### Band gap and estimated Vickers hardness of crystals of space group Cm, calculated values

This entry collects the band gap and estimated Vickers hardness of 11 crystals of space group Cm. The values are results of GFN1-xTB calculations performed with tblite 0.8.0. The values of mean atomic mass are taken from the formula of each crystal and were not calculated.

| crystal | band gap (eV) | estimated Vickers hardness (GPa) | mean atomic mass (u) |
|---|---|---|---|
| SiGe8Sn | 0.0 | 4.9 | 73 |
| SiGe3 | 0.2 | 5.6 | 61 |
| Si6Ge5Sn | 0.1 | 5.3 | 54 |
| Si3Ge3SnC | 0.0 | 6.1 | 54 |
| Si5Ge4SnC2 | 0.0 | 6.8 | 48 |
| Si3Ge2SnC2 | 0.0 | 8.4 | 47 |
| Si6GeSn | 0.0 | 6.0 | 45 |
| B6AsP5 | 1.9 | 20.2 | 25 |
| GaB3P2N2 | 0.9 | 12.1 | 24 |
| B5P4N | 1.8 | 21.4 | 19 |
| B6AsN5 | 2.1 | 36.0 | 17 |

Of the crystals in the table, B6AsN5 has the highest estimated Vickers hardness, at 36.0 GPa, and SiGe8Sn the lowest, at 4.9 GPa. A tendency is apparent: the estimated Vickers hardness is mostly lower in those crystals where the mean atomic mass is higher. Compare Si5Ge4SnC2 and Si6GeSn: the mean atomic mass is higher for Si5Ge4SnC2 (48 u against 45 u), whereas the estimated Vickers hardness of Si5Ge4SnC2 is higher (6.8 GPa against 6.0 GPa). This does not follow the tendency. The mean estimated Vickers hardness is 6.2 GPa for the 7 crystals that contain germanium, as against 22.4 GPa for the rest of the table.